Calculations with r2SCAN in the unnamed plane-wave code were carried out for 16 crystals of four elements. The table gives the resulting effective hole mass, density and effective electron mass.

| crystal | hole mass (mₑ) | density (g/cm³) | electron mass (mₑ) |
|---|---|---|---|
| Cd5HgSe3S3 (P3m1) | 0.2 | 5.58 | 0.09 |
| NaGa2AgTe4 (I-4) | 0.3 | 5.00 | 0.14 |
| YAlInN3 (P-3m1) | 0.7 | 6.37 | 0.49 |
| AlGa2InO6 (R3) | 1.7 | 6.22 | 0.27 |
| Zn2Sn2As3P (C2) | 0.1 | 5.27 | 0.04 |
| Y2ScIn3N6 (Pm) | 0.7 | 5.89 | 0.30 |
| Sc2AlInN4 (R-3m) | 0.7 | 5.47 | 0.55 |
| Al2GaInSb4 (Pmm2) | 0.1 | 4.92 | 0.14 |
| BeCd4Te4Se (R3m) | 0.2 | 5.54 | 0.13 |
| Zr2Si3GeO12 (P2) | 2.7 | 3.28 | 1.05 |
| MgPb2TeSe2 (Immm) | 0.2 | 7.10 | 0.25 |
| ZnCd4Te4Se (R3m) | 0.2 | 5.63 | 0.10 |
| ZnGePbSe4 (I-4) | 0.9 | 5.26 | 0.65 |
| Zn2GaPN4 (I-4) | 1.0 | 5.63 | 0.29 |
| Zn4CdTe4Se (Imm2) | 0.3 | 5.60 | 0.11 |
| Ta3NbGa4O16 (I-42m) | 1.3 | 6.68 | 0.60 |

There is a general tendency for the effective hole mass to be larger in crystals whose effective electron mass is larger. The tendency does not hold for Sc2AlInN4 and AlGa2InO6. Although the effective electron mass of Sc2AlInN4 is larger (0.55 mₑ, compared with 0.27 mₑ), its effective hole mass of 0.7 mₑ is smaller than the 1.7 mₑ of AlGa2InO6. The same departure is seen for Al2GaInSb4 relative to Cd5HgSe3S3. Although Al2GaInSb4 has the larger effective electron mass (0.14 mₑ against 0.09 mₑ for Cd5HgSe3S3), its effective hole mass, 0.1 mₑ, is smaller than that of Cd5HgSe3S3, which is 0.2 mₑ. Of the crystals in the table, Zr2Si3GeO12 has the largest effective electron mass (1.05 mₑ) and Zn2Sn2As3P the smallest (0.04 mₑ).